# Current results on defect formation energy, maximum shift of a host atom and outward shift of the neighbours for point defects in crystals that contain lithium

In this round I calculated defect formation energy, maximum shift of a host atom and outward shift of the neighbours for 12 point defects in crystals that contain lithium using VASP with PBE, and I list the values here.

| crystal | crystal structure | defect | defect formation energy (eV) | max. shift of a host atom (Å) | mean outward shift of neighbours (Å) |
|---|---|---|---|---|---|
| Li2NbSbO6 | R3 | Nb vacancy, cell of 39 atoms | 16.97 | 0.428 | 0.16 |
| KLiTa2O6 | Pmm2 | O vacancy (next to 2 Li and 2 Ta), cell of 29 atoms | 6.25 | 0.319 | 0.10 |
| Li2NiW2O8 | P-1 | O vacancy (next to 2 Li, 1 Ni and 1 W), cell of 25 atoms | 4.59 | 0.278 | 0.13 |
| Li3VO4 | Pmn2_1 | O vacancy (site 3 of 3), cell of 31 atoms | 5.51 | 0.210 | 0.21 |
| Na2LiF3 | P-3m1 | Li vacancy, cell of 23 atoms | 6.47 | 0.160 | 0.15 |
| Li8SeS3 | Pm-3m | Li-on-Se antisite, cell of 48 atoms | 6.49 | 0.141 | 0.14 |
| LiCrO2 | C2/m | O vacancy, cell of 31 atoms | 4.69 | 0.133 | 0.04 |
| LiAl2Rh | I4/mmm | Al-on-Li antisite, +2% biaxial strain in the (001) plane, cell of 32 atoms | 0.88 | 0.084 | 0.02 |
| Li4ZnCd3As4 | P-43m | Li vacancy (4-fold site), cell of 23 atoms | 1.59 | 0.080 | 0.01 |
| NaLiTa2O4 | P-3m1 | Na-on-Li antisite, −0.8% biaxial strain in the (0001) plane, cell of 32 atoms | 1.08 | 0.075 | 0.07 |
| Li3As | P6/mmm | Li vacancy (2-fold site), cell of 31 atoms | 1.23 | 0.044 | -0.04 |
| LiPd2Sb | Heusler | Li-on-Sb antisite, cell of 32 atoms | 0.53 | 0.032 | -0.03 |

As far as I can see, the maximum shift of a host atom tends to follow the outward shift of the neighbours: where the outward shift of the neighbours is larger, the maximum shift of a host atom is usually larger too. The trend does not hold for the Li vacancy in Na2LiF3 and the O vacancy in KLiTa2O6. Although the outward shift of the neighbours of the Li vacancy in Na2LiF3 is larger (0.15 Å compared with 0.10 Å), its maximum shift of a host atom of 0.160 Å is smaller than the 0.319 Å of the O vacancy in KLiTa2O6. The Nb vacancy in Li2NbSbO6 comes out with the largest maximum shift of a host atom in the table, 0.428 Å, while the smallest maximum shift of a host atom, 0.032 Å, belongs to the Li-on-Sb antisite in LiPd2Sb. The 6 crystals that contain oxygen have a mean maximum shift of a host atom of 0.240 Å, while the others average 0.090 Å. I treat the defects as neutral, with energies for atoms exchanged with the pure elements.